Below are 16 crystals of space group P-6m2. The maximum atomic spin moments in the table come from PBEsol calculations run in SIESTA. The mean atomic mass is given by the composition, so it does not come out of the calculations.

| crystal | mean atomic mass (u) | max. spin moment of an atom (μB) |
|---|---|---|
| YFePt4 | 154 | 2.72 |
| YFeNiPt3 | 131 | 2.68 |
| LiCo6Bi4 | 109 | 0.94 |
| ZrCo6Pt4Si2 | 99 | 1.24 |
| InCo4Bi | 93 | 1.32 |
| Cr2SbTe | 88 | 3.03 |
| YFeNi3Pt | 86 | 2.62 |
| Fe2TeSe | 80 | 1.97 |
| TiPd6Si3Ge3 | 76 | 0.67 |
| Fe2SiSn | 65 | 1.26 |
| ZnCo3NiCu3 | 61 | 1.49 |
| Y2MoN2O2 | 48 | 0.62 |
| NbCrN2 | 43 | 0.35 |
| Y2MnCoO6 | 39 | 3.57 |
| Y2MnNiO6 | 39 | 3.50 |
| Y2MnFeO6 | 38 | 3.64 |

There is no clear trend between the mean atomic mass and the maximum atomic spin moment here. The maximum atomic spin moment ranges from 0.35 μB for NbCrN2 up to 3.64 μB for Y2MnFeO6.